**Crystals that contain magnesium: maximum atomic spin moment and band gap**

Calculated values of the maximum atomic spin moment and band gap for 10 crystals that contain magnesium are collected in the table. The calculations used PBEsol in GPAW. Structures were not relaxed with the method used here but earlier, with PBE. The mean atomic mass follows from the chemical formula alone and did not need any calculation.

| crystal | structure | mean atomic mass (u) | max. spin moment of an atom (μB) | band gap (eV) |
|---|---|---|---|---|
| MgFeS2O8 | C2/m | 22.69 | 3.5 | 0.22 |
| MgMn2F6 | P-3m1 | 27.57 | 4.5 | 1.96 |
| Mg7V | Fm-3m | 27.63 | 2.4 | 0.00 |
| Mg4MnS5 | P3m1 | 31.25 | 4.2 | 0.62 |
| MgFe2B2 | I4/mmm | 31.52 | 1.3 | 0.00 |
| MgMnSO | Cm | 31.83 | 4.0 | 0.27 |
| MgMnS2 | Cm | 35.84 | 4.2 | 0.29 |
| Mg2CrFe | P4/mmm | 39.11 | 3.3 | 0.00 |
| Sr2MgReO6 | Fm-3m | 48.17 | 0.5 | 0.00 |
| Ba2MgIrO6 | Fm-3m | 58.72 | 1.2 | 0.00 |

In most cases, a crystal with a larger band gap also has a larger maximum atomic spin moment. A mean band gap of 0.79 eV is found for the 4 crystals that contain manganese, and one of 0.04 eV for the others.

With PBEsol, calculated band gaps usually come out smaller than the measured values.